This table covers 7 films with (10-10) faces. The columns give electron affinity, surface energy and minimum direct gap, calculated with PBE using ABINIT 10.8.3.

| crystal | crystal structure | film | electron affinity (eV) | surface energy (J/m²) | minimum direct gap (eV) |
|---|---|---|---|---|---|
| Hg2SeS(10-10) | P6_3mc | 11.3 Å | 5.2 | 0.17 | 0.25 |
| ZrSiC2(10-10) | P6_3mc | 5.9 Å | 3.6 | 1.35 | 0.88 |
| Sc2InN3(10-10) | P-3m1 | 8.5 Å | 3.5 | 2.61 | 0.36 |
| MgTe(10-10) | wurtzite | 12.0 Å | 3.4 | 0.28 | 2.43 |
| AlN(10-10) | wurtzite | 5.4 Å | 3.2 | 1.99 | 2.60 |
| Al5GaN6(10-10) | P31m | 9.4 Å | 3.1 | 2.23 | 2.76 |
| K3I2Br(10-10) | P-3m1 | 8.6 Å | 1.6 | 0.22 | 3.19 |

As a tendency, a larger electron affinity goes with a smaller minimum direct gap. The tendency does not hold for ZrSiC2(10-10) and Sc2InN3(10-10). ZrSiC2(10-10) has a larger electron affinity (3.6 eV vs. 3.5 eV). Its minimum direct gap is nonetheless larger (0.88 eV vs. 0.36 eV). Of all entries, K3I2Br(10-10) has the largest minimum direct gap (3.19 eV). Hg2SeS(10-10) has the smallest (0.25 eV).